A comparison of band gap and formation energy across crystals that contain lutetium

Calculations with PBEsol, performed in CP2K, provide the band gap and formation energy of the 10 crystals that contain lutetium gathered in the following table. Note that the mean atomic mass is determined by the composition, not by the calculations.

| crystal | structure | band gap (eV) | formation energy (eV/atom) | mean atomic mass (u) |
|---|---|---|---|---|
| LuPtSi | Pnma | 0.0 | -1.240 | 133 |
| Lu3TaO7 | C222_1 | 3.3 | -3.484 | 74 |
| Lu2TaNbO8 | P2 | 3.5 | -3.291 | 63 |
| Lu3YO6 | R3 | 3.7 | -3.543 | 71 |
| Lu2GaInSe6 | P-6m2 | 0.0 | -0.968 | 101 |
| LuYV2O8 | I-4m2 | 2.9 | -3.063 | 41 |
| LuPd4P2 | P4_2/mnm | 0.0 | -0.821 | 95 |
| Lu3GaO6 | R3 | 3.7 | -3.125 | 69 |
| LuAlO3 | I4/mcm | 3.9 | -3.289 | 50 |
| Lu2MgC2 | P-3m1 | 0.0 | -0.043 | 80 |

On the whole, the formation energy is lower where the band gap is larger, although the trend is not strict. An example of an exception is provided by Lu3GaO6 and Lu3TaO7. The band gap is larger for Lu3GaO6 (3.7 eV) than for Lu3TaO7 (3.3 eV), but the formation energy is higher for Lu3GaO6, at -3.125 eV/atom against -3.484 eV/atom.

Among these crystals, Lu2MgC2 has the highest formation energy, at -0.043 eV/atom, while Lu3YO6 has the lowest, at -3.543 eV/atom. The mean formation energy is -3.299 eV/atom among the 6 crystals that contain oxygen and -0.768 eV/atom among the remaining ones.